I calculated the degree of spin polarisation near the Fermi level and maximum atomic spin moment of 8 crystals that contain gallium with vdW-DF-cx, using SIESTA, and the table lists the results. The structures used here had been relaxed beforehand with PBEsol, not with the method of the calculations themselves.

<table>
<tr><th>crystal</th><th>degree of spin polarisation (%)</th><th>max. spin moment of an atom (μB)</th></tr>
<tr><td>Ti2AlGaO6 (R3)</td><td>100.0</td><td>0.88</td></tr>
<tr><td>GaFe2Au (P4/mmm)</td><td>53.1</td><td>2.40</td></tr>
<tr><td>Mn2GaCdNi4 (R-3m)</td><td>36.8</td><td>3.43</td></tr>
<tr><td>MgMn2GaNi4 (R-3m)</td><td>34.9</td><td>3.38</td></tr>
<tr><td>Mn2GaInNi4 (R-3m)</td><td>27.9</td><td>3.43</td></tr>
<tr><td>GaFe2Sb (Pmn2_1)</td><td>24.5</td><td>2.05</td></tr>
<tr><td>Mn2GaTlNi4 (R-3m)</td><td>22.4</td><td>3.45</td></tr>
<tr><td>Mn2GaNi4Pb (R-3m)</td><td>15.3</td><td>3.49</td></tr>
</table>

On the whole, the degree of spin polarisation near the Fermi level is lower where the maximum atomic spin moment is larger. Mn2GaCdNi4 has a larger maximum atomic spin moment than GaFe2Sb (3.43 μB against 2.05 μB), yet its degree of spin polarisation near the Fermi level is higher: 36.8 % against 24.5 %.